Poisson's ratio, elastic constant C12, elastic constant C44 and longitudinal speed of sound for crystals that contain copper

We calculated the Poisson's ratio, elastic constant C12, elastic constant C44 and longitudinal speed of sound of 19 crystals that contain copper at the SevenNet-0 level with SevenNet. The values are listed in the table below.

| crystal | structure | Poisson's ratio | C12 (GPa) | C44 (GPa) | longitudinal speed of sound (km/s) |
|---|---|---|---|---|---|
| Cu4Ag5 | I4/mmm | 0.3886 | 72.13 | 35 | 3.77 |
| Hf2AlCu | P3m1 | 0.4224 | 76.68 | 18 | 3.10 |
| MgZnCu2O4 | P3m1 | 0.4058 | 116.80 | 20 | 5.56 |
| ScCu | CsCl type | 0.3994 | 84.36 | 23 | 4.87 |
| AlCuO2 | R-3m | 0.3122 | 73.59 | 33 | 7.19 |
| Cu2Ge | antifluorite | 0.4484 | 100.35 | 21 | 4.02 |
| AlInCu | half-Heusler | 0.4020 | 61.74 | 14 | 3.95 |
| Al2CuPt | P3m1 | 0.4146 | 114.83 | 29 | 4.14 |
| In3Cu5 | P-6m2 | 0.4279 | 106.15 | 11 | 3.73 |
| CuO | wurtzite | 0.4361 | 113.10 | 14 | 5.09 |
| Ti2GaCuO6 | R3 | 0.3568 | 167.85 | 36 | 6.74 |
| Cu2AuSn3 | P6_3/mmc | 0.4023 | 73.95 | 23 | 3.28 |
| Ga3CoCu | P3m1 | 0.3883 | 93.74 | 21 | 4.36 |
| InCuO2 | P6_3/mmc | 0.3969 | 85.98 | 12 | 5.18 |
| Sr2CuAsO6 | Fm-3m | 0.3097 | 99.76 | 77 | 5.70 |
| NdCuO3 | cubic perovskite | 0.3105 | 127.71 | 76 | 6.30 |
| ScInCu2O4 | P-3m1 | 0.3822 | 79.03 | 14 | 5.69 |
| GaInCu2O4 | P-3m1 | 0.3944 | 93.89 | 14 | 5.43 |
| Cu2PF | P-4m2 | 0.4168 | 50.48 | 10 | 4.61 |

The longitudinal speed of sound and the Poisson's ratio are inversely correlated in this set: a higher longitudinal speed of sound is mostly accompanied by a lower Poisson's ratio. CuO and Cu4Ag5 provide a counterexample. The longitudinal speed of sound of CuO is higher (5.09 km/s against 3.77 km/s), but the Poisson's ratio of CuO is higher (0.4361 against 0.3886).